**Crystals of space group R-3c that contain oxygen with their computed lattice parameter c and formation energy**

Listed are 13 crystals of space group R-3c that contain oxygen together with their lattice parameter c and formation energy. The numbers come from calculations with LDA, run in Quantum ESPRESSO.

\begin{tabular}{lrr}
\hline
crystal & c (Å) & formation energy (eV/atom) \\
\hline
NaPO3 & 11.632 & -2.067 \\
Ba3NaBiO6 & 11.958 & -2.370 \\
Al2O3 & 12.917 & -3.432 \\
Ca3W2O9 & 12.952 & -2.877 \\
LaAlO3 & 12.954 & -3.733 \\
Sr3W2O9 & 13.242 & -2.978 \\
W2Pb3O9 & 13.500 & -1.987 \\
LiNbO3 & 13.560 & -2.882 \\
Ba3W2O9 & 13.664 & -3.009 \\
LiBiO3 & 14.118 & -1.451 \\
In2O3 & 14.335 & -1.909 \\
CaCO3 & 16.416 & -2.593 \\
SrCO3 & 17.824 & -2.556 \\
\hline
\end{tabular}

The highest formation energy in the table belongs to LiBiO3, at -1.451 eV/atom. At the other end, LaAlO3 has the lowest formation energy, at -3.733 eV/atom. There is no clear trend linking the lattice parameter c to the formation energy in this set.